Data brief: mean nearest-neighbour distance, density and lattice parameter c of crystals of space group P-4 that contain nitrogen

Below are mean nearest-neighbour distance, density and lattice parameter c of 6 crystals of space group P-4 that contain nitrogen. None of the values is measured. They were computed in MACE with MACE-MPA-0. The formula determines the mean atomic mass. No calculation was involved.

| crystal | mean nearest-neighbour distance (Å) | density (g/cm³) | mean atomic mass (u) | c (Å) |
|---|---|---|---|---|
| ScGaN2O8 | 1.478 | 2.97 | 22.6 | 6.83 |
| Al5Ga3N8 | 1.914 | 4.29 | 28.5 | 8.91 |
| Al4Ga3InN8 | 1.933 | 4.87 | 34.0 | 9.03 |
| Al3Ga3In2N8 | 1.957 | 5.37 | 39.5 | 9.21 |
| AlGa3In4N8 | 2.010 | 6.19 | 50.5 | 9.50 |
| Ga3In5N8 | 2.043 | 6.50 | 56.0 | 9.65 |

Ranking by mean nearest-neighbour distance gives the ranking by lattice parameter c without a single change. At the top of the lattice parameter c range is Ga3In5N8, with 9.65 Å. At the bottom is ScGaN2O8, with 6.83 Å.

The results do not establish that every crystal can be made. Some exist only on paper.